Crystals that contain bromine: minimum direct gap, volume per atom and density

This table covers 7 crystals that contain bromine. For each, it gives the minimum direct gap, volume per atom and density, calculated with vdW-DF in SIESTA 5.4.2.

```
crystal           minimum direct gap (eV)  volume per atom (Å³)  density (g/cm³)
MoSBr (F-43m)                        0.86                 22.34             5.15
CdGe2Br6 (P-3m1)                     2.49                 31.68             4.29
Rb2PdBr6 (Fm-3m)                     0.29                 33.00             4.23
Rb2SnBr6 (Fm-3m)                     0.80                 35.72             3.97
Rb2TeBr6 (Fm-3m)                     2.10                 36.73             3.91
HgGe2Br6 (P-3m1)                     2.17                 31.74             4.80
HgBr2 (R-3m)                         2.03                 31.24             6.39
```

Crystals with a higher density tend to have a smaller volume per atom. An exception is HgGe2Br6. Its density of 4.80 g/cm³ is higher than the 4.29 g/cm³ of CdGe2Br6. Its volume per atom of 31.74 Å³ is larger than the 31.68 Å³ of CdGe2Br6.

HgGe2Br6 has more volume per atom than CdGe2Br6, yet a higher density. Its mean atomic mass of 91.7 u, against 81.9 u for CdGe2Br6, accounts for this. The density is highest for HgBr2, at 6.39 g/cm³, and lowest for Rb2TeBr6, at 3.91 g/cm³.